### Calculated band gaps of crystals that contain tin

For 18 crystals that contain tin, the band gaps were calculated with HSEsol, using VASP 6.6.1, and are listed below. The structures used here come from a prior relaxation with PBE. The mean atomic mass is taken from the formula, not calculated.

```
crystal             mean atomic mass (u)  band gap (eV)
CdSnSbN (P3m1)                     91.72            0.0
SnPb4SeS4 (I4mm)                  115.47            0.6
Na2SnI3Br3 (Fmm2)                  87.23            1.4
Cs2SnPbI5Cl (Pmmm)                126.17            1.5
Cs2SnPbICl5 (Pmmm)                 89.59            1.8
SnPSe3 (P2_1/c)                    77.32            1.9
SrAl2SnO6 (R32)                    35.63            1.9
HfZn2SnN4 (Pc)                     60.50            2.3
CdSnO3 (R-3)                       55.82            2.4
SnO2 (P3_121)                      50.24            3.3
Ti2SnPb3O9 (Cm)                    65.34            3.3
TiSi2SnO8 (Immm)                   29.23            3.5
SnO2 (R32)                         50.24            3.7
Ba3Ti2SnO9 (Amm2)                  51.36            3.7
Mg4Si2GeSnN8 (P1)                  28.55            3.9
HfSnO4 (P2_1/m)                    60.20            4.2
HfSi2SnO8 (Cmm2)                   40.11            4.2
Hf3SnO8 (Amm2)                     65.18            4.3
```

The band gap is largest for Hf3SnO8, at 4.3 eV, and smallest for CdSnSbN, at 0.0 eV. Crystals with a higher mean atomic mass tend to have a smaller band gap. Compared with SrAl2SnO6, Hf3SnO8 has a higher mean atomic mass (65.18 u against 35.63 u) but a band gap that is larger (4.3 eV against 1.9 eV). This pair runs against the tendency. The mean band gap is 3.5 eV among the 10 crystals that contain oxygen and 1.7 eV among the others.